### Calculated band gap and volume per atom of crystals that contain caesium

This table shows the band gap and volume per atom of 7 crystals that contain caesium. None of the values is measured: all were calculated in GPAW 26.7.0 with PBE.

| crystal | band gap (eV) | volume per atom (Å³) |
|---|---|---|
| Cs4SnPBr3 (P-6m2) | 0.000 | 52.06 |
| CsB2C6 (Amm2) | 0.000 | 15.64 |
| CsZr2BiO6 (P4/mmm) | 2.008 | 14.72 |
| Cs4P3Br3 (Cm) | 2.046 | 53.07 |
| Cs2Sn4Br5Cl5 (Cm) | 2.939 | 35.94 |
| Cs5RbBr6 (P2/m) | 4.178 | 41.48 |
| Cs2GeF6 (Fm-3m) | 5.993 | 21.52 |

Knowing the volume per atom of a crystal here tells us little about its band gap.